## Calculated mean nearest-neighbour distance, band gap and density of crystals of two elements

Below are 17 crystals of two elements with their mean nearest-neighbour distance, band gap and density, as calculated in VASP 6.6.1 with HSE06+D3.

| crystal | mean nearest-neighbour distance (Å) | band gap (eV) | density (g/cm³) |
|---|---|---|---|
| CF4 (C2/c) | 1.325 | 11.8 | 2.2 |
| SiF4 (C2/c) | 1.564 | 10.3 | 2.3 |
| MgCl2 (R-3m) | 2.499 | 7.0 | 2.3 |
| CS2 (Pbcn) | 1.542 | 4.1 | 1.4 |
| BaO (rock salt) | 2.755 | 3.3 | 6.1 |
| P2Se3 (P2_1/c) | 2.269 | 2.8 | 3.7 |
| GaS (P6_3/mmc) | 2.327 | 2.5 | 3.8 |
| AlS (P6_3/mmc) | 2.301 | 2.5 | 2.2 |
| SiS2 (CdI2 type) | 2.288 | 2.3 | 2.8 |
| HfS2 (CdI2 type) | 2.532 | 2.0 | 5.9 |
| ZrS2 (R-3m) | 2.556 | 1.8 | 3.6 |
| WSe2 (P6_3/mmc) | 2.514 | 1.5 | 9.4 |
| SiTe2 (C2/c) | 2.514 | 1.4 | 4.3 |
| ZrSe3 (P2_1/m) | 2.527 | 1.2 | 5.6 |
| InSe (R-3m) | 2.642 | 1.2 | 5.3 |
| HfSe3 (P2_1/m) | 2.518 | 1.1 | 7.3 |
| Sb2S3 (P-3m1) | 2.688 | 1.0 | 4.6 |

The density ranges from 1.4 g/cm³ for CS2 up to 9.4 g/cm³ for WSe2. There is a rough trend that the density is higher where the mean nearest-neighbour distance is larger. Sb2S3 and WSe2 go the other way. Although the mean nearest-neighbour distance of Sb2S3 (2.688 Å) is larger than that of WSe2 (2.514 Å), the density of Sb2S3 (4.6 g/cm³) is lower than that of WSe2 (9.4 g/cm³). Averaged over the 5 crystals that contain selenium, the density is 6.3 g/cm³. For the rest it is 3.5 g/cm³. The mean nearest-neighbour distance hardly differs between MgCl2 (2.499 Å) and HfSe3 (2.518 Å). The density does, though: 2.3 g/cm³ for MgCl2, 7.3 g/cm³ for HfSe3.